# Computed density of states near the Fermi level and work function for films that contain copper

The table collects PW91 results from GPAW for the density of states near the Fermi level and work function of 10 films that contain copper. We use crystal structures that were previously relaxed with PBEsol.

| crystal | crystal structure | film | DOS within 0.2 eV of the Fermi level (states/eV per atom) | work function (eV) |
|---|---|---|---|---|
| Al4Cu(110) | Immm | 9.0 Å | 0.394 | 3.954 |
| Co2CuAg(010) | Cm | 7.7 Å | 0.960 | 4.285 |
| Al2Cu(010) | Cmmm | 11.6 Å | 0.369 | 4.470 |
| CuAg3(10-10) | – | 10 Å, Cu at the surface | 0.289 | 4.504 |
| ZnCu2Hg(110) | Pmmm | 6.4 Å | 0.261 | 4.641 |
| CuIr2(101) | I4/mcm | 3.5 Å | 1.035 | 4.659 |
| Al2CoCu(110) | P4/mmm | 8.0 Å | 0.512 | 4.661 |
| InCuO2(11-20) | R3m | 5.1 Å | 0.464 | 4.677 |
| Cu3Au(111) | – | 11 Å, Cu at the surface | 0.365 | 4.924 |
| MgZn2CuO4(010) | – | 11 Å, Cu at the surface | 0.314 | 6.097 |

With 1.035 states/eV per atom, CuIr2(101) tops the table in density of states near the Fermi level, and ZnCu2Hg(110) comes last with 0.261 states/eV per atom. The work function and the density of states near the Fermi level show no clear relation in this table. The density of states near the Fermi level separates ZnCu2Hg(110) (0.261 states/eV per atom) clearly from CuIr2(101) (1.035 states/eV per atom), even though their values of work function are nearly equal at 4.641 eV and 4.659 eV.